### Mean nearest-neighbour distance and density across crystals that contain aluminium

Here are calculated mean nearest-neighbour distance and density for 9 crystals that contain aluminium. The calculations were done with GFN1-xTB in tblite 0.8.0. Mean atomic masses are not from the calculations but from the formulas.

| crystal | mean nearest-neighbour distance (Å) | mean atomic mass (u) | density (g/cm³) |
|---|---|---|---|
| AlGa4As4P (Cm) | 2.444 | 63.7 | 4.6 |
| Al3InAs2P2 (Fmm2) | 2.402 | 50.9 | 3.8 |
| AlGaIn2P4 (P-4m2) | 2.447 | 56.3 | 3.9 |
| Al3Ga2In3As2P6 (P1) | 2.413 | 56.3 | 4.0 |
| AlGa7As6P2 (R3) | 2.423 | 64.2 | 5.0 |
| Al4AsP2N (R3m) | 2.251 | 32.4 | 2.8 |
| AlGa7As8 (P3m1) | 2.481 | 69.7 | 4.9 |
| GaAlP2 (Pmc2_1) | 2.403 | 39.7 | 3.0 |
| Al7Sb2P5 (R3m) | 2.395 | 41.9 | 3.1 |

Density ranges from 2.8 g/cm³ for Al4AsP2N up to 5.0 g/cm³ for AlGa7As6P2. Crystals with a higher density mostly have a higher mean atomic mass as well, though not in every case. One case against the trend: for AlGa7As6P2 the density is 5.0 g/cm³ and the mean atomic mass is 64.2 u, for AlGa7As8 the density is 4.9 g/cm³ and the mean atomic mass is 69.7 u. The higher density here comes with the lower mean atomic mass. To get the density, divide the mean atomic mass by the volume per atom. Taking u and Å³ as units, the conversion factor to g/cm³ is 1.6605. Of the entries, 6 contain gallium. Their mean density is 4.2 g/cm³, while the other crystals come to 3.2 g/cm³. Keep in mind that some of these crystals exist only on paper. Whether all of them can be made is not something these calculations show.